**Table: change in volume per atom, distance to the site's neighbours and density of states near the Fermi level for point defects in crystals that contain silicon**

The table below lists the change in volume per atom, distance to the site's neighbours and density of states near the Fermi level of 9 point defects in crystals that contain silicon, all calculated with PBEsol in VASP.

| crystal | crystal structure | defect | change in volume (%) | mean distance to neighbours (Å) | DOS within 0.4 eV of the Fermi level (states/eV per atom) |
|---|---|---|---|---|---|
| Si2GeSnC2 | P3m1 | 25% As | -1.456 | 2.044 | 0.146 |
| WMoSi3Ge | Cm | 16.7% As | 0.161 | 2.659 | 0.170 |
| Pd2SiGe | P2_1/m | 25% Zn | -0.046 | 2.641 | 0.246 |
| CoNi3Si8 | Cmmm | Cu-doped, cell of 24 atoms | 1.737 | 2.385 | 0.259 |
| HfTiSi4 | Amm2 | 25% Ga | 2.234 | 2.670 | 0.293 |
| PdRuSi4 | R-3m | 6.25% As | 1.032 | 2.714 | 0.328 |
| NbSi2 | P6_222 | 16.7% V | -2.018 | 2.648 | 0.344 |
| Ti4Ni4Si3Ge | Pm | 25% Sc | 3.075 | 2.757 | 0.645 |
| YTiSi | P4/nmm | 25% V | -1.900 | 2.710 | 1.047 |

The highest density of states near the Fermi level in the table belongs to YTiSi with 25% V (1.047 states/eV per atom), the lowest density of states near the Fermi level to Si2GeSnC2 with 25% As (0.146 states/eV per atom). On the whole, the density of states near the Fermi level and the distance to the site's neighbours go up together: a higher density of states near the Fermi level tends to come with a larger distance to the site's neighbours. Cu-doped CoNi3Si8 and WMoSi3Ge with 16.7% As do not follow this. The density of states near the Fermi level of Cu-doped CoNi3Si8 is higher (0.259 states/eV per atom versus 0.170 states/eV per atom), but its distance to the site's neighbours of 2.385 Å is smaller than the 2.659 Å of WMoSi3Ge with 16.7% As. Likewise, NbSi2 with 16.7% V has the higher density of states near the Fermi level when set against HfTiSi4 with 25% Ga (0.344 states/eV per atom and 0.293 states/eV per atom), yet its distance to the site's neighbours is smaller, with 2.648 Å for NbSi2 with 16.7% V and 2.670 Å for HfTiSi4 with 25% Ga. The mean density of states near the Fermi level is 0.662 states/eV per atom for the 3 crystals that contain titanium and 0.249 states/eV per atom for all other crystals in the table.